We report the density, effective hole mass and band gap of 10 crystals that contain selenium. Each value was calculated with WC, as implemented in SIESTA.

| crystal | density (g/cm³) | hole mass (mₑ) | band gap (eV) |
|---|---|---|---|
| MgSe (wurtzite) | 3.206 | 0.541 | 2.55 |
| Mg2Zn2Te3Se (Pmm2) | 4.505 | 0.545 | 1.38 |
| MgZn2CdSe4 (P-42m) | 4.777 | 0.278 | 1.33 |
| MgCd3Se4 (Amm2) | 5.027 | 0.269 | 0.98 |
| GeSn3Se8 (C2) | 4.874 | 0.341 | 0.89 |
| Mg2HgTe2Se (P3m1) | 5.061 | 0.196 | 0.81 |
| Cd5Se4S (I-4m2) | 5.406 | 0.173 | 0.65 |
| ZrHf3Se8 (P1) | 7.831 | 0.267 | 0.60 |
| Zr3HfSe8 (P1) | 6.673 | 0.273 | 0.54 |
| ScGa2InSe6 (R3) | 5.496 | 0.678 | 0.44 |

The density is highest for ZrHf3Se8 (7.831 g/cm³) and lowest for MgSe (3.206 g/cm³). The density mostly decreases as the band gap increases. Compared with ScGa2InSe6, ZrHf3Se8 has a larger band gap (0.60 eV against 0.44 eV) but a higher density (7.831 g/cm³ against 5.496 g/cm³), contrary to the trend. The mean density is 4.515 g/cm³ among the 5 crystals that contain magnesium and 6.056 g/cm³ among the rest.

The band gaps here come from WC, which usually gives values smaller than measured ones.